**Change in volume per atom and distance to the site's neighbours for a set of point defects in crystals that contain zinc**

The table lists the change in volume per atom and distance to the site's neighbours of 10 point defects in crystals that contain zinc, calculated with PET-OMAD-S in UPET 0.3.1.

```
crystal    crystal structure                      defect  change in volume (%)  mean distance to neighbours (Å)
ZnCdTe2                  R3m   B-doped, cell of 28 atoms                -2.253                           2.3445
ZnTe                wurtzite  Ge-doped, cell of 36 atoms                -1.030                           2.4226
ZnCdO2                Pmn2_1                    12.5% In                -0.330                           2.1026
Zn2Al5                  C2/m                    6.67% Ge                 0.566                           2.8329
ZnCu               CsCl type  Nb-doped, cell of 32 atoms                 1.803                           2.6044
ZnS                      R3m                    16.7% As                 2.087                           2.4396
ZnCuS2                 P-4m2                      25% In                 3.772                           2.4512
ZnGeN2                  P3m1                    11.1% Bi                 3.802                           2.2648
MgZnO2                  R-3m  In-doped, cell of 28 atoms                 3.920                           2.1891
Cu2ZnSnS4                I-4                       25% I                13.633                           2.8608
```

The values show no clear connection between distance to the site's neighbours and change in volume per atom. The distance to the site's neighbours of Zn2Al5 with 6.67% Ge is 2.8329 Å and that of Cu2ZnSnS4 with 25% I is 2.8608 Å, almost equal. Their changes in volume per atom differ clearly, 0.566 % against 13.633 %.